The following table gathers 10 crystals of space group R-3m that contain arsenic, together with their volume per atom and density as calculated at the PBE level in SIESTA.

\begin{tabular}{lrr}
\hline
crystal & volume per atom (Å³) & density (g/cm³) \\
\hline
RbCd4As3 & 28.19 & 5.596 \\
In2SbAs & 26.84 & 6.595 \\
BaAu4As2 & 22.59 & 11.288 \\
GaInAs2 & 22.19 & 6.255 \\
AgAsSe2 & 22.12 & 6.396 \\
Na4AsF & 21.14 & 2.433 \\
Zn2AsBr & 20.68 & 5.733 \\
Al2AsP & 17.70 & 3.749 \\
NaLiAs2F12 & 15.27 & 2.771 \\
Li4AsF & 13.65 & 2.467 \\
\hline
\end{tabular}

The volume per atom is largest for RbCd4As3, at 28.19 Å³, and smallest for Li4AsF, at 13.65 Å³. There is a general tendency in the table for the density to increase as the volume per atom increases. You can see an exception in RbCd4As3 and AgAsSe2: RbCd4As3 has the larger volume per atom of the two, 28.19 Å³ compared with 22.12 Å³, and still its density (5.596 g/cm³) is lower than that of AgAsSe2 (6.396 g/cm³). Compare also Na4AsF with Al2AsP. Although Na4AsF has the larger volume per atom, 21.14 Å³ as opposed to 17.70 Å³, the density of Na4AsF is lower: 2.433 g/cm³ against 3.749 g/cm³ for Al2AsP. Density is the mean atomic mass divided by the volume per atom. With the mass in u and the volume in Å³, multiplying the quotient by 1.6605 gives the density in g/cm³. Grouping the crystals gives the following means for the volume per atom: 16.69 Å³ for the 3 that contain fluorine, and 22.90 Å³ for the remainder. Although the volume per atom of BaAu4As2 (22.59 Å³) is close to that of GaInAs2 (22.19 Å³), the density is 11.288 g/cm³ for BaAu4As2 and 6.255 g/cm³ for GaInAs2.